### Point defects in crystals that contain germanium: density of states near the Fermi level and change in volume per atom

Using GPAW at the PBEsol level, we obtain the density of states near the Fermi level and change in volume per atom for 10 point defects in crystals that contain germanium. The table below summarizes them.

```
crystal      crystal structure                                             defect  DOS within 0.4 eV of the Fermi level (states/eV per atom)  change in volume (%)
Si2GeSn                   P3m1                         Pb-doped, cell of 36 atoms                                                       0.10                  0.46
Si3Ge5Sn3C                P3m1                         Sb-doped, cell of 36 atoms                                                       0.18                  1.65
Ti2SiGe                   Cmmm                                             25% Nb                                                       0.60                  2.29
SiGe2Sn                   P3m1                         Sb-doped, cell of 36 atoms                                                       0.17                  1.35
Ge3C                     P-4m2                                           8.33% Ga                                                       0.13                 −0.03
BaHfGe2Cl                   Cc                                             25% Sn                                                       0.44                  3.49
Si5Ge3Sn3C5                 Pm                                              10% B                                                       0.14                  0.93
Ge                    I4_1/amd  12.5% As, +0.5% biaxial strain in the (001) plane                                                       0.32                  1.67
W4Si5Ge3                  Amm2                                             25% Mo                                                       0.17                 −0.14
Ge7C                      P3m1                          P-doped, cell of 32 atoms                                                       0.16                 −0.50
```

A larger change in volume per atom tends to go with a higher density of states near the Fermi level in this table. One exception concerns Pb-doped Si2GeSn and P-doped Ge7C: Pb-doped Si2GeSn has the larger change in volume per atom, 0.46 % compared with −0.50 %, but its density of states near the Fermi level, 0.10 states/eV per atom, is lower than the 0.16 states/eV per atom of P-doped Ge7C. The tendency fails again for Si5Ge3Sn3C5 with 10% B and W4Si5Ge3 with 25% Mo. Si5Ge3Sn3C5 with 10% B has the larger change in volume per atom, 0.93 % against −0.14 %, while its density of states near the Fermi level of 0.14 states/eV per atom remains lower than the 0.17 states/eV per atom we find for W4Si5Ge3 with 25% Mo. The change in volume per atom spans a range from −0.50 % for P-doped Ge7C to 3.49 % for BaHfGe2Cl with 25% Sn.